## Reading a table of crystals that contain caesium: band gaps

The band gaps of 12 crystals that contain caesium appear in the table that follows. They come from calculations with HSE06, carried out in VASP. The crystal structures had been relaxed beforehand with PBEsol. The mean atomic mass is not a result of the calculations. It follows directly from the chemical formula.

| crystal | structure | band gap (eV) | mean atomic mass (u) |
|---|---|---|---|
| CsCaF3 | cubic perovskite | 9.321 | 46.00 |
| CsHClF | Ima2 | 6.634 | 47.09 |
| CsMgCl3 | R-3m | 6.551 | 52.71 |
| CsAlSiO4 | Pna2_1 | 6.447 | 36.00 |
| Cs2ScAgF6 | Fm-3m | 5.679 | 53.26 |
| CsYO2 | P6_3/mmc | 4.250 | 63.45 |
| Cs2LiAgCl4 | P4mm | 4.162 | 65.30 |
| Cs2HgS2 | Pbam | 3.319 | 106.11 |
| CsAuO | Cmcm | 2.466 | 115.29 |
| Cs4P3Cl3 | Cm | 1.291 | 73.09 |
| CsRbSnI5Br | Imm2 | 0.812 | 116.83 |
| CsRbSb2O6 | Fm-3m | 0.000 | 55.79 |

As a general tendency, where the mean atomic mass is higher, the band gap is smaller. This does not hold for every pair. Although the mean atomic mass of Cs2HgS2 (106.11 u) is higher than that of CsRbSb2O6 (55.79 u), the band gap of Cs2HgS2 is larger: 3.319 eV against 0.000 eV.